The table below lists the change in volume per atom, gap between filled and empty levels and substitution energy of 16 germanium-doped crystals that contain silicon, calculated with r2SCAN in the unnamed plane-wave code.

| crystal | crystal structure | defect | change in volume (%) | gap between filled and empty levels (eV) | substitution energy (eV) |
|---|---|---|---|---|---|
| Si2CN4 | Aea2 | Ge-doped, cell of 28 atoms | −2.179 | 3.11 | 2.989 |
| Si | Ia-3 | Ge-doped, cell of 64 atoms | 0.196 | 0.00 | 0.215 |
| BaSi2 | P4_332 | Ge-doped, cell of 48 atoms | 0.336 | 0.19 | −0.194 |
| Cu2HgSiTe4 | I-42m | Ge-doped, cell of 40 atoms | 0.460 | 0.22 | 0.035 |
| SiS2 | I-42d | Ge-doped, cell of 48 atoms | 0.510 | 3.31 | 1.022 |
| SrSi2 | P4_132 | Ge-doped, cell of 24 atoms | 0.576 | 0.00 | −0.110 |
| BeAg2SiS4 | I-4 | Ge-doped, cell of 40 atoms | 0.675 | 2.40 | 1.043 |
| MgSiO3 | C2/c | Ge-doped, cell of 60 atoms | 0.693 | 5.22 | 3.621 |
| CdSiP2 | I-42d | Ge-doped, cell of 32 atoms | 0.699 | 1.60 | 0.492 |
| WSi2 | P6_222 | Ge-doped, cell of 27 atoms | 0.707 | 0.10 | 0.846 |
| MgGa2SiN4 | I-42m | Ge-doped, cell of 40 atoms | 0.861 | 0.00 | 2.995 |
| MgCu2SiS4 | Pmn2_1 | Ge-doped, cell of 32 atoms | 0.878 | 1.76 | 0.998 |
| CdCu2SiS4 | Pmn2_1 | Ge-doped, cell of 32 atoms | 0.906 | 1.25 | 0.983 |
| SiC | P6_3mc | Ge-doped, cell of 32 atoms | 0.909 | 2.56 | 1.403 |
| ZrHfSi2O8 | I-4m2 | Ge-doped, cell of 48 atoms | 0.948 | 5.29 | 3.954 |
| BeSiN2 | Pna2_1 | Ge-doped, cell of 32 atoms | 1.251 | 5.75 | 2.645 |

There is a general tendency for the gap between filled and empty levels to be larger in crystals whose substitution energy is higher, with some departures. An exception is Ge-doped MgGa2SiN4: its substitution energy (2.995 eV) is higher than that of Ge-doped CdSiP2 (0.492 eV), yet its gap between filled and empty levels (0.00 eV) is smaller than that of Ge-doped CdSiP2 (1.60 eV). Ge-doped BaSi2 shows the lowest substitution energy (−0.194 eV), and Ge-doped ZrHfSi2O8 the highest (3.954 eV). Averaged over the 3 crystals that contain nitrogen, the substitution energy is 2.876 eV. For the rest of the table the mean is 1.101 eV. For the defects, which are neutral, the energies are referenced to the pure elements as the source and sink of atoms.